# Calculated band gap and volume per atom for a set of crystals of four elements

We report band gap and volume per atom of 7 crystals of four elements, all computed with r2SCAN using VASP.

```
crystal,structure,band gap (eV),volume per atom (Å³)
Ba3Si6N2O12,P-3,5.3,13.814
ZnAl2SiN4,Pm,3.0,10.385
Zn3PbTe2Se2,Pm,0.9,28.862
AlTlAsP,Pmm2,0.5,24.933
Hf2Ta3NbC6,Pm,0.0,11.548
AlAsPN,Pmm2,0.0,15.614
V3MnAl2B4,Cm,0.0,9.811
```

The mean band gap is 2.8 eV for the 3 crystals that contain nitrogen and 0.3 eV for all others. Here the volume per atom does not follow the band gap in any evident way.